# Band gaps of crystals that contain nitrogen

The rows hold 11 crystals that contain nitrogen. Their band gaps are calculated values, obtained with WC in GPAW 26.7.0. Before these calculations, each structure was relaxed with PBEsol. The mean atomic mass was not computed. It is read off the chemical formula.

| crystal | band gap (eV) | mean atomic mass (u) |
|---|---|---|
| CaBe2N2 (P-3m1) | 1.89 | 17.2 |
| CaMg2N2 (P-3m1) | 2.14 | 23.3 |
| ScAlN2 (P-3m1) | 0.24 | 25.0 |
| GaBN2 (R3m) | 2.81 | 27.1 |
| ScAl2GaN4 (Pm) | 3.20 | 28.1 |
| Y4InN5 (Immm) | 0.69 | 54.0 |
| CdGe2SnN4 (Cm) | 0.21 | 54.1 |
| ZrHfCrN3 (P3m1) | 0.00 | 60.6 |
| Sr2N (R-3m) | 0.00 | 63.1 |
| HfNb2N3 (I4/mmm) | 0.00 | 67.7 |
| Ga5InSb5N (Pmm2) | 0.00 | 90.5 |

Of the crystals, 3 contain gallium. Their mean band gap is 2.00 eV, against 0.65 eV for the others. Crystals with a larger band gap tend to have a lower mean atomic mass. Compare ScAl2GaN4 with CaBe2N2. The band gap is 3.20 eV for ScAl2GaN4 and 1.89 eV for CaBe2N2. The mean atomic mass is 28.1 u and 17.2 u. So ScAl2GaN4 has the larger band gap and yet the higher mean atomic mass.